Formation energy and density of crystals that contain silver

We ran PBE calculations in the unnamed plane-wave code on 15 crystals that contain silver, and the table shows the resulting formation energy and density.

```
crystal,formation energy (eV/atom),density (g/cm³)
Cs3Ag3Bi2 (P-6m2),0.146,5.415
Ag2SnBi (P-6m2),0.133,9.308
Ni2CuAg3Sn2 (P-4m2),0.043,9.460
In6CoCu2Ag3 (P2/m),0.043,7.881
In4Ag (I4/mmm),0.007,7.526
La4Mg3InAg8 (Pm-3m),-0.306,6.941
Al8Cu4AgIr3 (Cm),-0.352,7.899
GaInAg2Se4 (I-4),-0.438,5.442
Zn2InAgSe4 (Cm),-0.533,5.306
LiAg3O2 (Ibam),-0.577,6.912
K2Ag2GeSe4 (Fddd),-0.642,4.313
LiAgO (P-42m),-0.882,4.826
Nb2Ag2Se3O3 (R3),-1.045,6.234
ScAgSO (I-4m2),-1.392,5.074
Li2AgF5 (Cmcm),-1.975,3.108
```

- Ni2CuAg3Sn2 shows the highest density in this set, 9.460 g/cm³, and Li2AgF5 the lowest, 3.108 g/cm³.
- There is a general tendency for the formation energy to be higher in crystals whose density is higher, with some exceptions.
- One exception to this is Al8Cu4AgIr3, which has a higher density than Cs3Ag3Bi2 (7.899 g/cm³ against 5.415 g/cm³), yet its formation energy of -0.352 eV/atom is lower than the 0.146 eV/atom of Cs3Ag3Bi2.
- Splitting the table helps here: the 3 crystals that contain copper reach a mean density of 8.413 g/cm³, and the remaining ones 5.867 g/cm³.

With PBE, calculated volumes tend to come out slightly larger than measured ones, which makes the densities slightly too low.